In a series of LAMMPS calculations with rigid-ion Morse, the Debye temperature, Poisson's ratio and elastic constant C33 were determined for 13 crystals of space group P3m1, and the table summarizes the outcome.

\begin{tabular}{lrrr}
\hline
crystal & elastic Debye temperature (K) & Poisson's ratio & C33 (GPa) \\
\hline
CaZnO2 & 211 & 0.453 & 169.2 \\
MnZnO2 & 334 & 0.390 & 129.3 \\
MnZn5O6 & 365 & 0.385 & 161.8 \\
MgZn2O3 & 401 & 0.385 & 227.4 \\
Mg4Zn3NiO8 & 415 & 0.384 & 141.5 \\
Mg5CoO6 & 446 & 0.384 & 114.7 \\
MgZnO2 & 419 & 0.382 & 147.1 \\
Zn5CoO6 & 381 & 0.380 & 168.8 \\
MgCoO2 & 412 & 0.377 & 124.2 \\
ZnCoO2 & 378 & 0.376 & 154.2 \\
Mg3Co5O8 & 401 & 0.375 & 127.1 \\
Zn4SiGeO8 & 395 & 0.356 & 339.0 \\
Mg4TiSiO8 & 538 & 0.325 & 296.6 \\
\hline
\end{tabular}

The elastic constant C33 spans a range from 114.7 GPa for Mg5CoO6 up to 339.0 GPa for Zn4SiGeO8. Across this table, the elastic constant C33 and the Debye temperature show no clear relation to each other. CaZnO2 and Zn5CoO6 have nearly the same elastic constant C33, 169.2 GPa and 168.8 GPa, but clearly different values of Debye temperature, namely 211 K and 381 K. The 5 crystals that contain cobalt have a mean elastic constant C33 of 137.8 GPa, while the remaining crystals average 201.5 GPa.